We calculated the volume per atom and minimum direct gap of 13 crystals that contain scandium with rev-vdW-DF2, using CP2K 2026.2. The results are given in the table.

| crystal | structure | volume per atom (Å³) | minimum direct gap (eV) |
|---|---|---|---|
| ScSbTe2Se | Cm | 29.82 | 0.400 |
| Sc2Sb2Te3Se3 | Cm | 28.95 | 0.955 |
| Sc4Te3Se3 | P2/m | 27.17 | 0.579 |
| ScGe2SbSe5 | P3m1 | 24.65 | 0.684 |
| ScNiSb | half-Heusler | 19.01 | 1.248 |
| ScN | P6_3/mmc | 13.39 | 1.136 |
| Sc3Al2InN6 | P31m | 13.20 | 2.365 |
| CuScO2 | P6_3/mmc | 12.90 | 2.368 |
| Sc3InN4 | C2/m | 11.78 | 1.459 |
| Sc2O3 | R-3c | 11.73 | 4.262 |
| NaScO2 | R-3m | 11.71 | 4.732 |
| LiScO2 | I4_1/amd | 10.16 | 3.893 |
| ScAlN2 | P4/mmm | 10.10 | 0.700 |

The volume per atom ranges from 10.10 Å³ for ScAlN2 to 29.82 Å³ for ScSbTe2Se. Crystals with a larger volume per atom mostly have a smaller minimum direct gap. The tendency does not hold for Sc3Al2InN6 and ScAlN2. Although the volume per atom of Sc3Al2InN6 is larger (13.20 Å³ against 10.10 Å³), its minimum direct gap is larger (2.365 eV against 0.700 eV). LiScO2 and ScAlN2 are close in volume per atom (10.16 Å³, 10.10 Å³) but not in minimum direct gap (3.893 eV, 0.700 eV).

Some of these crystals exist only on paper. The calculations do not show whether all of them can be made.